For 15 crystals of space group P3m1, the density and volume per atom were calculated with PBE using CP2K, and the results are given below. The mean atomic mass was not a result of the calculations. It followed directly from the formula.

```
crystal	mean atomic mass (u)	density (g/cm³)	volume per atom (Å³)
Ta4Ge2SnC3	102	9.782	17.380
Zn3CdTe4	102	5.407	31.441
HfTa2NbCo6Ge2	94	11.672	13.422
SiGeSn2	85	4.797	29.261
Ga3SbAs2	80	5.117	26.005
Cd4SeS3	78	4.792	27.067
AlGa3Sb3N	77	4.973	25.688
LaLuO3	72	8.017	14.991
AlIn2AsN2	60	5.505	18.076
GaAl3As4	56	3.933	23.769
TaCr2MoCN3	54	9.574	9.429
Ti3Mo3C2N4	43	6.922	10.226
NbVCN	42	6.954	10.141
MoSiC2	37	5.232	11.746
B5SbN6	22	4.808	7.479
```

At 31.441 Å³, Zn3CdTe4 showed the largest volume per atom of the table. B5SbN6 showed the smallest volume per atom, at 7.479 Å³. Crystals with a higher mean atomic mass mostly had a larger volume per atom as well.

Ta4Ge2SnC3 was an exception when compared with Cd4SeS3. Its mean atomic mass was higher, 102 u against 78 u, and yet its volume per atom was smaller, 17.380 Å³ against 27.067 Å³. Averaged over the 5 crystals that contain carbon, the volume per atom was 11.784 Å³. For the remaining crystals the mean was 21.720 Å³.